With PBEsol in GPAW 26.7.0, the densities of states near the Fermi level were calculated for 6 crystals of space group R3. The table collects the results. For the crystal structures, a prior relaxation with r2SCAN was used. Of the listed quantities, only the mean atomic mass is not a calculated result, since the formula fixes it.

```
crystal,mean atomic mass (u),DOS within 0.2 eV of the Fermi level (states/eV per atom)
Be4CdAu3,92.42,0.181
MgBe4Au3,81.41,0.195
Be4InAu3,92.72,0.218
Cd2Ge2I3N3,79.28,0.255
TiAlBi2O6,58.88,0.328
Zr6CN3,60.14,0.617
```

Crystals with a higher density of states near the Fermi level mostly have a lower mean atomic mass, though not every pair follows this. One exception is Be4InAu3: its density of states near the Fermi level is higher than that of Be4CdAu3 (0.218 states/eV per atom against 0.181 states/eV per atom), yet its mean atomic mass is higher, at 92.72 u against 92.42 u.

Of the entries, 3 contain beryllium. Their mean density of states near the Fermi level is 0.198 states/eV per atom, while the remaining crystals average 0.400 states/eV per atom. Of all entries, Zr6CN3 has the highest density of states near the Fermi level (0.617 states/eV per atom) and Be4CdAu3 the lowest (0.181 states/eV per atom).